## Change in volume per atom and density of states near the Fermi level of bismuth-doped crystals, calculated

The table gives change in volume per atom and density of states near the Fermi level of 8 bismuth-doped crystals. These are calculated values, obtained with PBE in VASP 6.6.1.

```
crystal     crystal structure                      defect  change in volume (%)  DOS within 0.4 eV of the Fermi level (states/eV per atom)
Re2PbO6                  R-3m  Bi-doped, cell of 27 atoms                   3.5                                                      0.347
CoSi2                fluorite  Bi-doped, cell of 24 atoms                   5.1                                                      0.351
SiGe4C5                    Cm  Bi-doped, cell of 30 atoms                   3.2                                                      0.107
CaZn2Sb2                P-3m1  Bi-doped, cell of 30 atoms                   0.8                                                      0.156
TiO                     P-62m  Bi-doped, cell of 36 atoms                   4.8                                                      0.246
CoPtO2                   R-3m  Bi-doped, cell of 28 atoms                   7.4                                                      0.417
AuSb2                    Pa-3  Bi-doped, cell of 24 atoms                   0.7                                                      0.431
ZrHf2TiSi4                 Pm  Bi-doped, cell of 32 atoms                   2.9                                                      0.357
```

The density of states near the Fermi level does not follow the change in volume per atom in any clear way in this set. Mean change in volume per atom: 5.2 % for the 3 crystals that contain oxygen, 2.5 % for the rest.